# Results for crystals that contain strontium: density of states near the Fermi level and net spin moment per atom

Below are 14 crystals that contain strontium with their density of states near the Fermi level and net spin moment per atom. The values come from calculations with PBE, run in FLEUR MaX-R8.1. The crystal structures used here were relaxed beforehand with PBEsol. The mean atomic mass is not a calculated result. It follows from the formula.

```json
[
  {"crystal": "Sr2MnFeO6 (P4/mmm)", "DOS within 0.2 eV of the Fermi level (states/eV per atom)": 0.2, "mean atomic mass (u)": 38, "net moment per atom (μB)": 0.663},
  {"crystal": "Sr2FeCoO6 (Fm-3m)", "DOS within 0.2 eV of the Fermi level (states/eV per atom)": 0.4, "mean atomic mass (u)": 39, "net moment per atom (μB)": 0.558},
  {"crystal": "Sr2MnCoO6 (P4/mmm)", "DOS within 0.2 eV of the Fermi level (states/eV per atom)": 0.5, "mean atomic mass (u)": 39, "net moment per atom (μB)": 0.524},
  {"crystal": "SrCoO3 (cubic perovskite)", "DOS within 0.2 eV of the Fermi level (states/eV per atom)": 0.7, "mean atomic mass (u)": 39, "net moment per atom (μB)": 0.494},
  {"crystal": "Sr2CrCuO4 (P4/mmm)", "DOS within 0.2 eV of the Fermi level (states/eV per atom)": 0.3, "mean atomic mass (u)": 44, "net moment per atom (μB)": 0.463},
  {"crystal": "SrNi5 (P6/mmm)", "DOS within 0.2 eV of the Fermi level (states/eV per atom)": 1.2, "mean atomic mass (u)": 64, "net moment per atom (μB)": 0.349},
  {"crystal": "SrRuO3 (P4/mbm)", "DOS within 0.2 eV of the Fermi level (states/eV per atom)": 0.5, "mean atomic mass (u)": 47, "net moment per atom (μB)": 0.343},
  {"crystal": "Sr2MnAlO6 (P4/mmm)", "DOS within 0.2 eV of the Fermi level (states/eV per atom)": 0.6, "mean atomic mass (u)": 35, "net moment per atom (μB)": 0.233},
  {"crystal": "Sr2ZrRuO6 (C2/m)", "DOS within 0.2 eV of the Fermi level (states/eV per atom)": 0.3, "mean atomic mass (u)": 46, "net moment per atom (μB)": 0.200},
  {"crystal": "Sr2RuSnO6 (C2/m)", "DOS within 0.2 eV of the Fermi level (states/eV per atom)": 0.5, "mean atomic mass (u)": 49, "net moment per atom (μB)": 0.200},
  {"crystal": "Sr2RuSnO6 (I4/m)", "DOS within 0.2 eV of the Fermi level (states/eV per atom)": 0.5, "mean atomic mass (u)": 49, "net moment per atom (μB)": 0.200},
  {"crystal": "Sr2ZrRuO6 (I4/m)", "DOS within 0.2 eV of the Fermi level (states/eV per atom)": 0.3, "mean atomic mass (u)": 46, "net moment per atom (μB)": 0.200},
  {"crystal": "Sr2TiReO6 (Fm-3m)", "DOS within 0.2 eV of the Fermi level (states/eV per atom)": 0.4, "mean atomic mass (u)": 51, "net moment per atom (μB)": 0.000},
  {"crystal": "SrMn2As2 (P-3m1)", "DOS within 0.2 eV of the Fermi level (states/eV per atom)": 0.4, "mean atomic mass (u)": 69, "net moment per atom (μB)": 0.000}
]
```

Crystals with a higher mean atomic mass mostly have a smaller net spin moment per atom. This does not hold for SrNi5 and Sr2ZrRuO6 (C2/m). SrNi5 has the higher mean atomic mass of the two, 64 u against 46 u. Its net spin moment per atom of 0.349 μB is larger than the 0.200 μB of Sr2ZrRuO6 (C2/m).

These calculations do not tell whether each crystal can be made. Some of them exist only on paper.